The maximum zone-centre phonon frequencies without LO shift of crystals of space group P3m1 from calculation

Listed in the table are the maximum zone-centre phonon frequencies without LO shift of 10 crystals of space group P3m1, computed with PBE+D3(BJ) using the unnamed code. The mean atomic mass in the table is not a calculated result. It follows directly from the chemical formula.

| crystal | max. phonon at Γ, no LO shift (cm⁻¹) | mean atomic mass (u) |
|---|---|---|
| Mo2SeS3 | 461.2 | 61.2 |
| Ge2Se3S | 347.2 | 69.0 |
| Zn3In2Te6 | 206.1 | 108.3 |
| Zr3TiSe4S4 | 333.0 | 63.8 |
| LiPO2 | 961.7 | 17.5 |
| Al2SbAs | 359.7 | 62.7 |
| SnSeS | 305.8 | 76.6 |
| LiAsO2 | 699.9 | 28.5 |
| In4Te2SeS | 228.2 | 103.2 |
| TaSeS | 357.3 | 97.3 |

If you sort the table by mean atomic mass, you will find that a higher mean atomic mass generally means a lower maximum zone-centre phonon frequency without LO shift. Not every pair follows this pattern. Compare TaSeS and Zr3TiSe4S4: TaSeS has the higher mean atomic mass, 97.3 u to 63.8 u, and still its maximum zone-centre phonon frequency without LO shift, 357.3 cm⁻¹, is higher than the 333.0 cm⁻¹ of Zr3TiSe4S4.

Taking the mean maximum zone-centre phonon frequency without LO shift of the 6 crystals that contain sulfur gives 338.8 cm⁻¹, and the same mean for all the others gives 556.9 cm⁻¹. The maximum zone-centre phonon frequency without LO shift is highest for LiPO2 (961.7 cm⁻¹) and lowest for Zn3In2Te6 (206.1 cm⁻¹).